# Data set on films that contain aluminium, with density of states near the Fermi level and work function

The values below were calculated, not measured. They cover density of states near the Fermi level and work function for 13 films that contain aluminium and were obtained with PBEsol in VASP. These calculations used structures relaxed previously with PBE.

```
crystal          crystal structure                     film  DOS within 0.2 eV of the Fermi level (states/eV per atom)  work function (eV)
Sc2AlAs3(001)                 Immm                   17.2 Å                                                        0.2               4.194
Al5Mo(10-10)                P6_322                   12.8 Å                                                        0.4               4.107
Al2NiCu(110)                P4/mmm                    4.1 Å                                                        0.4               4.767
CaAlSi(11-20)                P-6m2                   12.6 Å                                                        0.4               4.168
ZrAl3(100)                  I4/mmm                   10.0 Å                                                        0.4               4.322
TiAlNiRu(110)                 P4mm                    8.7 Å                                                        0.5               4.585
AlNi(110)                CsCl type                    8.2 Å                                                        0.5               4.861
Al6CuPt2(10-10)              P-3m1                    3.6 Å                                                        0.6               4.279
ScZnAlPd(110)                F-43m                    4.5 Å                                                        0.6               3.950
Al4Ni3(001)                   C2/m                    4.6 Å                                                        0.7               4.498
Al3Ru5Ge2(110)                   –  11 Å, Ge at the surface                                                        0.8               4.770
TiAl(10-10)                  P-3m1                   10.2 Å                                                        1.0               4.089
ScAlRu2(110)                     –   9 Å, Al at the surface                                                        1.1               4.669
```

Across these crystals, the density of states near the Fermi level showed no clear dependence on the work function. Although Al5Mo(10-10) and TiAl(10-10) were close in work function (4.107 eV, 4.089 eV), their density of states near the Fermi level was not: 0.4 states/eV per atom for Al5Mo(10-10), 1.0 states/eV per atom for TiAl(10-10).